Calculated mean nearest-neighbour distance, ionisation energy, electron affinity and band gap of films with (11-20) faces

In this example we computed the mean nearest-neighbour distance, ionisation energy, electron affinity and band gap of 6 films with (11-20) faces. Every calculation used optB88-vdW and was run in SIESTA 5.4.2.

```
crystal             crystal structure                    film  mean nearest-neighbour distance (Å)  ionisation energy (eV)  electron affinity (eV)  band gap (eV)
CsSbF6(11-20)                     R-3                  11.3 Å                                 2.09                     9.6                     5.3           4.26
Si3C(11-20)                      P3m1                   6.8 Å                                 2.00                     4.7                     4.5           0.18
MgZnSe2(11-20)                      –  8 Å, Se at the surface                                 2.49                     6.2                     3.8           2.46
Mg2Zn2TeSe3(11-20)                  –  8 Å, Te at the surface                                 2.52                     6.1                     3.7           2.39
NaBiS2(11-20)                    R-3m                   8.1 Å                                 2.69                     4.8                     3.1           1.68
BaHfN2(11-20)                     R3m                   3.6 Å                                 2.25                     2.7                     1.6           1.03
```

As a rule, a higher ionisation energy went along with a larger band gap in this table. The rule was a tendency, and it had exceptions. The trend did not hold for every pair. Si3C(11-20) had the higher ionisation energy (4.7 eV against 2.7 eV), yet its band gap (0.18 eV) was smaller than that of BaHfN2(11-20) (1.03 eV). Looking down the band gap column, we found the largest value for CsSbF6(11-20) (4.26 eV) and the smallest for Si3C(11-20) (0.18 eV).